## Computed static permittivity and formation energy of selected crystals of two elements

The table lists the static permittivity and formation energy of 10 crystals of two elements, calculated with r2SCAN+D3(BJ) in the unnamed plane-wave code.

| crystal | structure | static relative permittivity | formation energy (eV/atom) |
|---|---|---|---|
| TiO2 | I4_1/amd | 44.7 | -3.3425 |
| ZrO2 | P4_2/mnm | 33.2 | -3.7101 |
| ZrO2 | I4_1/amd | 14.9 | -3.7128 |
| MoS2 | P6_3/mmc | 11.9 | -1.0667 |
| SnO2 | rutile | 11.1 | -1.9260 |
| SiO2 | rutile | 10.3 | -2.9420 |
| ZnS | P6_3mc | 8.3 | -1.0302 |
| SiN | Pnnm | 7.8 | -1.0213 |
| CN | Pnnm | 6.5 | 0.3059 |
| SrO2 | Cmcm | 6.4 | -2.0816 |

The formation energy ranges from -3.7128 eV/atom for ZrO2 (I4_1/amd) to 0.3059 eV/atom for CN. For most crystals in the table, a higher static permittivity corresponds to a lower formation energy. One exception is ZnS. Its static permittivity is higher than that of SrO2 (8.3 against 6.4), but its formation energy, -1.0302 eV/atom, is higher than that of SrO2, -2.0816 eV/atom. For the 6 crystals that contain oxygen, the mean formation energy is -2.9525 eV/atom. The rest have a mean of -0.7031 eV/atom.